## The density of states near the Fermi level, density and mean nearest-neighbour distance of crystals that contain oxygen

For 9 crystals that contain oxygen, we collect here the density of states near the Fermi level, density and mean nearest-neighbour distance as calculated with PBE using Quantum ESPRESSO. One should expect PBE to give slightly too large volumes, and correspondingly slightly too low densities. These calculations cannot show whether all of the crystals here can be made, and a few of them exist only on paper so far.

\begin{tabular}{lrrrr}
\hline
crystal & structure & DOS within 0.2 eV of the Fermi level (states/eV per atom) & density (g/cm³) & mean nearest-neighbour distance (Å) \\
\hline
Ag2ReMoO6 & R-3 & 0.290 & 8.29 & 2.078 \\
LiAgO & P4/mmm & 0.111 & 5.86 & 2.101 \\
LaLuTi2O6 & P4/mmm & 0.422 & 7.07 & 2.096 \\
BaSrCrBiO6 & F-43m & 0.551 & 6.61 & 2.143 \\
LiScCu2O4 & P4/mmm & 0.203 & 4.80 & 2.025 \\
Ba2TiNbO6 & P4/mmm & 0.218 & 6.29 & 2.192 \\
TiAlBi2O6 & P4/mmm & 0.294 & 8.29 & 2.075 \\
BaSrNb2O6 & Fm-3m & 0.263 & 6.13 & 2.217 \\
NiAgO2 & P6\_3/mmc & 0.568 & 7.04 & 2.003 \\
\hline
\end{tabular}

Broadly, crystals with a higher density of states near the Fermi level also tend to have a higher density. Still, there are departures from the trend, such as BaSrCrBiO6 and Ag2ReMoO6. Here BaSrCrBiO6 has the higher density of states near the Fermi level, at 0.551 states/eV per atom against 0.290 states/eV per atom, while its density is lower, at 6.61 g/cm³ against 8.29 g/cm³. At one end of the range sits NiAgO2, with a density of states near the Fermi level of 0.568 states/eV per atom. At the other end is LiAgO, with 0.111 states/eV per atom.